For this numerical experiment the band gaps of 9 crystals of space group R-3 were calculated with WC, using FLEUR MaX-R8.1, and the results are collected in the following table. All calculations start from crystal structures that had been relaxed beforehand with r2SCAN. The mean atomic mass is included for comparison. It follows from the formula and is not an outcome of the calculations.

\begin{tabular}{lrr}
\hline
crystal & mean atomic mass (u) & band gap (eV) \\
\hline
LiNbO3 & 29.6 & 4.0 \\
RbAsF6 & 34.3 & 5.8 \\
KNbO3 & 36.0 & 4.0 \\
TeSeO6 & 37.8 & 1.2 \\
CaSnO3 & 41.4 & 3.1 \\
GaInO3 & 46.5 & 1.7 \\
HfZnO3 & 58.4 & 3.8 \\
La3Rh2 & 124.5 & 0.0 \\
La3Ir2 & 160.2 & 0.0 \\
\hline
\end{tabular}

The mean atomic mass and the band gap broadly move in opposite directions, so that crystals whose mean atomic mass is higher usually have a smaller band gap. Not all crystals follow the trend, as HfZnO3 and TeSeO6 show. The mean atomic mass is higher for HfZnO3 (58.4 u versus 37.8 u), but the band gap of HfZnO3, 3.8 eV, is larger than that of TeSeO6, 1.2 eV.